Mean nearest-neighbour distance, Debye temperature and bulk modulus across crystals of three elements

We calculate the mean nearest-neighbour distance, Debye temperature and bulk modulus of 12 crystals of three elements with SevenNet-l3i5, running SevenNet 0.13.0, and collect the results in this table.

| crystal | structure | mean nearest-neighbour distance (Å) | elastic Debye temperature (K) | bulk modulus (GPa) |
|---|---|---|---|---|
| Ga4InSb5 | Cm | 2.699 | 183.23 | 26.8 |
| HfMoN | P3m1 | 2.148 | 359.82 | 279.7 |
| ZrGeO4 | P-42_1m | 1.959 | 613.79 | 193.9 |
| HfNiGe | half-Heusler | 2.550 | 250.74 | 135.6 |
| BaRuO3 | cubic perovskite | 2.200 | 432.64 | 165.3 |
| Si2As2O | Cmc2_1 | 1.974 | 304.98 | 30.1 |
| Co3Ni3Pt2 | P4mm | 2.546 | 391.65 | 239.9 |
| Fe3NiB4 | Imm2 | 1.952 | 575.43 | 152.0 |
| Ca2Nb2O7 | Cmc2_1 | 2.006 | 463.03 | 100.2 |
| Y6Al2N | Fm-3m | 2.582 | 237.29 | 79.4 |
| Hf3Mo2N5 | Immm | 2.222 | 356.17 | 243.7 |
| HfTaSi | Ima2 | 2.662 | 292.49 | 166.0 |

ZrGeO4 has the highest Debye temperature in the table, at 613.79 K, and Ga4InSb5 has the lowest, at 183.23 K. In most cases, a crystal whose mean nearest-neighbour distance is larger has a lower Debye temperature. Compare BaRuO3 with Si2As2O: BaRuO3 has a larger mean nearest-neighbour distance (2.200 Å against 1.974 Å), and still its Debye temperature is higher (432.64 K against 304.98 K). For the 4 crystals that contain oxygen, the Debye temperature averages 453.61 K, compared with 330.85 K for the rest.